Using Quantum ESPRESSO with PBE, we computed the minimum direct gap and electron affinity of 14 films with (100) faces. The table gives the values.

\begin{tabular}{lrrrr}
\hline
crystal & crystal structure & film & minimum direct gap (eV) & electron affinity (eV) \\
\hline
HfGeO4(100) & Cmmm & 9.9 Å & 0.6 & 7.0 \\
HgWTeO6(100) & P-42\_1m & 10.6 Å & 2.4 & 5.1 \\
Zn2CdO3(100) & C2 & 15.3 Å & 0.6 & 5.1 \\
SiO2(100) & P2\_1 & 13.1 Å & 1.5 & 5.0 \\
BaSn2PbO6(100) & I-42m & 11.7 Å & 1.1 & 4.9 \\
MgZnF4(100) & P-42\_1m & 9.5 Å & 4.6 & 4.4 \\
Al5SbAsP3(100) & – & 8 Å, Sb at the surface & 1.2 & 4.2 \\
Ga6AsP5(100) & C2 & 11.8 Å & 1.1 & 4.1 \\
Na3PSe4(100) & P-42\_1c & 14.7 Å & 1.4 & 4.0 \\
Ga5Sb4As(100) & Imm2 & 8.7 Å & 0.8 & 4.0 \\
AlGa2SbP2(100) & I-4m2 & 4.1 Å & 0.9 & 3.8 \\
YAl3N4(100) & C2/m & 19.8 Å & 1.2 & 2.5 \\
Mg3PN(100) & Pnma & 8.9 Å & 1.0 & 2.4 \\
ZrO2(100) & P4\_2/nmc & 12.7 Å & 3.3 & 2.2 \\
\hline
\end{tabular}

In this table, the minimum direct gap and the electron affinity showed no clear relation to each other.